Listed here are 10 crystals that contain manganese with their maximum zone-centre phonon frequency without LO shift, density and minimum optical phonon frequency, calculated at the PET-OMat-S level using UPET 0.3.1.

```
crystal,structure,"max. phonon at Γ, no LO shift (cm⁻¹)",density (g/cm³),min. optical phonon at Γ (cm⁻¹)
Li2MnAlO4,Pmn2_1,740.76,3.081,149.0
Mn3CuF8,P-42m,405.67,4.378,-99.6
MnFeB8,P2/m,901.04,4.550,265.0
MnCrSi2,Pmn2_1,457.36,5.701,127.3
LaMnBiO,P4/nmm,351.29,7.259,53.9
MnAlNiPd,P4mm,305.24,7.623,124.8
MnCo3,Cu3Au type,266.16,9.312,223.5
MnCoPd2,Pmmm,216.49,9.652,98.8
MnCoNi5Pt,Pmmm,262.93,10.660,112.7
MnGaPt2,Heusler,199.85,14.220,69.1
```

Where one crystal has a higher maximum zone-centre phonon frequency without LO shift than another, its density is in most cases lower. Compared with Li2MnAlO4, MnFeB8 has a higher maximum zone-centre phonon frequency without LO shift, 901.04 cm⁻¹ against 740.76 cm⁻¹. Its density, however, is higher: 4.550 g/cm³ for MnFeB8 and 3.081 g/cm³ for Li2MnAlO4. Averaged over the 3 crystals that contain cobalt, the density is 9.875 g/cm³. For the rest of the table, the mean is 6.687 g/cm³. The density is highest for MnGaPt2 and lowest for Li2MnAlO4, with values of 14.220 g/cm³ and 3.081 g/cm³.

In the table below, a negative phonon frequency stands for an imaginary frequency. I take any such value to mean that the structure is not stable in this form.